The table below lists the basal-plane product of resistivity and mean free path, shear modulus and c-axis Drude plasma energy of 6 crystals of the NiAs type, all calculated with PBEsol in Quantum ESPRESSO.

| crystal | basal-plane product of resistivity and mean free path (×10⁻¹⁶ Ω m²) | shear modulus (GPa) | c-axis Drude plasma energy (eV) |
|---|---|---|---|
| PdTe | 11.606 | 24 | 6.94 |
| PdSb | 10.010 | 34 | 6.63 |
| RhTe | 11.415 | 40 | 6.51 |
| TiAl | 6.968 | 44 | 3.69 |
| AlCu | 12.301 | 54 | 6.44 |
| NiSb | 9.540 | 57 | 5.99 |

A tendency can be seen for the shear modulus to be lower in crystals whose c-axis Drude plasma energy is higher. AlCu and TiAl run against this tendency: the c-axis Drude plasma energy of AlCu is higher (6.44 eV against 3.69 eV), yet its shear modulus is higher (54 GPa against 44 GPa). Close in c-axis Drude plasma energy (6.51 eV and 6.44 eV), the crystals RhTe and AlCu are far apart in shear modulus, at 40 GPa and 54 GPa.